The following values of elastic constant C11, elastic constant C12 and minimum optical phonon frequency were obtained from PBE calculations in VASP 6.6.1 for 6 crystals of space group P-42_1m.

| crystal | C11 (GPa) | C12 (GPa) | min. optical phonon at Γ (cm⁻¹) |
|---|---|---|---|
| HgWTeO6 | 100 | 58 | 34.94 |
| TiRuO4 | 302 | 219 | 107.77 |
| SiGeO4 | 319 | 151 | 189.74 |
| ZrSiO4 | 280 | 147 | 36.08 |
| HfGeO4 | 265 | 159 | 94.86 |
| SnSiO4 | 269 | 138 | 152.49 |

The table shows a tendency for the minimum optical phonon frequency to be higher in crystals whose elastic constant C11 is higher. One exception concerns TiRuO4 and SnSiO4. The elastic constant C11 is higher for TiRuO4 (302 GPa) than for SnSiO4 (269 GPa), while the minimum optical phonon frequency of TiRuO4, at 107.77 cm⁻¹, is lower than that of SnSiO4, at 152.49 cm⁻¹.